**Crystals of two elements and their calculated shear modulus and mean nearest-neighbour distance**

The table below lists the shear modulus and mean nearest-neighbour distance of 12 crystals of two elements, calculated with revPBE+D3(BJ) in CP2K.

<table>
<tr><th>crystal</th><th>structure</th><th>shear modulus (GPa)</th><th>mean nearest-neighbour distance (Å)</th></tr>
<tr><td>LuB2</td><td>P6/mmm</td><td>194.0</td><td>2.09</td></tr>
<tr><td>SiO2</td><td>I4_1/amd</td><td>159.2</td><td>1.76</td></tr>
<tr><td>BN</td><td>wurtzite</td><td>404.4</td><td>1.55</td></tr>
<tr><td>InN</td><td>wurtzite</td><td>49.6</td><td>2.18</td></tr>
<tr><td>MgO</td><td>rock salt</td><td>136.2</td><td>2.11</td></tr>
<tr><td>Bi2Se3</td><td>R-3m</td><td>29.9</td><td>2.90</td></tr>
<tr><td>AlP</td><td>rock salt</td><td>64.0</td><td>2.48</td></tr>
<tr><td>InTe</td><td>P6_3/mmc</td><td>14.9</td><td>2.82</td></tr>
<tr><td>InSe</td><td>P6_3/mmc</td><td>15.7</td><td>2.66</td></tr>
<tr><td>CdS</td><td>zinc blende</td><td>13.7</td><td>2.53</td></tr>
<tr><td>Bi2Te3</td><td>R-3m</td><td>26.9</td><td>3.10</td></tr>
<tr><td>AlN</td><td>rock salt</td><td>256.6</td><td>2.00</td></tr>
</table>

Crystals with a larger mean nearest-neighbour distance tend to have a lower shear modulus, although the trend is not strict. This does not hold for Bi2Se3 and CdS. Although the mean nearest-neighbour distance of Bi2Se3 is larger (2.90 Å compared with 2.53 Å), its shear modulus is higher (29.9 GPa compared with 13.7 GPa). BN shows the smallest mean nearest-neighbour distance (1.55 Å), and Bi2Te3 the largest (3.10 Å).